Calculated values of densities of states near the Fermi level for 12 crystals of space group C2/m are collected in the table. The calculations used LAK in VASP. All structures come from an earlier relaxation with r2SCAN, a different method. Unlike the other columns, the mean atomic mass comes from the formula, not from the calculations.

| crystal | DOS within 0.2 eV of the Fermi level (states/eV per atom) | mean atomic mass (u) |
|---|---|---|
| Ni3Sn2Bi2 | 0.419 | 118.8 |
| Na6CdSn2 | 0.079 | 54.2 |
| Ta2I | 0.773 | 162.9 |
| TiVN2 | 0.310 | 31.7 |
| Nb4AlN5 | 0.295 | 46.9 |
| Zr5CN4 | 0.291 | 52.4 |
| Ta4Ru2N3 | 0.541 | 107.6 |
| HfNb2MoC4 | 0.406 | 63.5 |
| W3Mo2 | 0.428 | 148.7 |
| ZrAlW2C4 | 0.286 | 66.7 |
| TaNb3C4 | 0.343 | 63.5 |
| In2Ni3Sb2 | 0.384 | 92.7 |

The mean atomic mass and the density of states near the Fermi level tend to rise together: a crystal whose mean atomic mass is higher usually has a higher density of states near the Fermi level. Against the trend, the density of states near the Fermi level of Na6CdSn2 (0.079 states/eV per atom) is lower than that of TiVN2 (0.310 states/eV per atom), even though the mean atomic mass of Na6CdSn2 is higher, 54.2 u against 31.7 u. In ZrAlW2C4 versus Nb4AlN5 the tendency breaks down too. Although ZrAlW2C4 has the higher mean atomic mass, at 66.7 u against 46.9 u, the density of states near the Fermi level of ZrAlW2C4 (0.286 states/eV per atom) is lower than that of Nb4AlN5 (0.295 states/eV per atom). The density of states near the Fermi level is highest for Ta2I (0.773 states/eV per atom) and lowest for Na6CdSn2 (0.079 states/eV per atom). The 3 crystals that contain tantalum have a mean density of states near the Fermi level of 0.552 states/eV per atom, the others one of 0.322 states/eV per atom.